PBE calculations in Elk 10.4.9 give the band gaps shown below for 14 crystals that contain phosphorus. Structures were relaxed beforehand with PBEsol. Unlike the other columns, the mean atomic mass follows from the formula alone.

| crystal | structure | mean atomic mass (u) | band gap (eV) |
|---|---|---|---|
| BP | zinc blende | 21 | 1.228 |
| AlP | NiAs type | 29 | 0.000 |
| Ca3PN | Pnma | 33 | 1.222 |
| GaBP2 | R3m | 36 | 0.403 |
| CaNi2P2 | I4/mmm | 44 | 0.000 |
| SrLiGaP2 | I-4m2 | 45 | 0.750 |
| Al4As3P | Pmm2 | 45 | 1.325 |
| GaP | wurtzite | 50 | 1.385 |
| AlInP2 | R3m | 51 | 1.387 |
| LaAlP2 | P3m1 | 57 | 0.506 |
| AlIn2P3 | I-4m2 | 58 | 1.351 |
| In3BP4 | P-43m | 60 | 0.503 |
| AlIn2AsP2 | P3m1 | 66 | 0.701 |
| WP | WC type | 107 | 0.000 |

Here the band gap and the mean atomic mass are not clearly related. Band gaps from PBE tend to fall below measured ones.